Results for films with (110) faces that contain silicon: ionisation energy, band gap and electron affinity

For each of 9 films with (110) faces that contain silicon, the workflow calculated the ionisation energy, band gap and electron affinity with PBEsol, using GPAW 26.7.0. The results are collected in the following table. These calculations start from structures relaxed in a preceding step with PBE.

```json
[
  {"crystal": "SiC(110)", "crystal structure": "zinc blende", "film": "12.3 Å, H-capped", "ionisation energy (eV)": 5.0, "band gap (eV)": 1.697, "electron affinity (eV)": 3.4},
  {"crystal": "CdSiAs2(110)", "crystal structure": "I-42d", "film": "4.2 Å", "ionisation energy (eV)": 5.4, "band gap (eV)": 1.014, "electron affinity (eV)": 4.4},
  {"crystal": "In2Si2O7(110)", "crystal structure": "C2/m", "film": "15.7 Å", "ionisation energy (eV)": 7.3, "band gap (eV)": 2.147, "electron affinity (eV)": 5.1},
  {"crystal": "SiSn(110)", "crystal structure": "zinc blende", "film": "4.3 Å, H-capped", "ionisation energy (eV)": 5.0, "band gap (eV)": 1.848, "electron affinity (eV)": 3.1},
  {"crystal": "SiO2(110)", "crystal structure": "C222_1", "film": "4.4 Å", "ionisation energy (eV)": 8.3, "band gap (eV)": 5.424, "electron affinity (eV)": 2.9},
  {"crystal": "LiSi2N3(110)", "crystal structure": "Cmc2_1", "film": "4.6 Å", "ionisation energy (eV)": 5.2, "band gap (eV)": 3.246, "electron affinity (eV)": 2.0},
  {"crystal": "Si(110)", "crystal structure": "diamond", "film": "13.6 Å, H-capped", "ionisation energy (eV)": 4.6, "band gap (eV)": 0.816, "electron affinity (eV)": 3.8},
  {"crystal": "Y2Si2O7(110)", "crystal structure": "C2/m", "film": "10.8 Å", "ionisation energy (eV)": 6.3, "band gap (eV)": 4.196, "electron affinity (eV)": 2.1},
  {"crystal": "SiS2(110)", "crystal structure": "I-42d", "film": "14.0 Å", "ionisation energy (eV)": 6.4, "band gap (eV)": 2.454, "electron affinity (eV)": 4.0}
]
```

Looking at the band gap column, SiO2(110) stands at the top with 5.424 eV, whereas Si(110), at 0.816 eV, has the smallest band gap of the table. Comparing the columns shows that a higher ionisation energy mostly accompanies a larger band gap, even if the pattern has exceptions. A counterexample appears with SiSn(110) and CdSiAs2(110): with 1.848 eV against 1.014 eV, SiSn(110) has the larger band gap, and still its ionisation energy is lower, at 5.0 eV compared with 5.4 eV. Averaged over the 3 crystals that contain oxygen, the band gap is 3.922 eV. For the rest of the table the mean is 1.846 eV.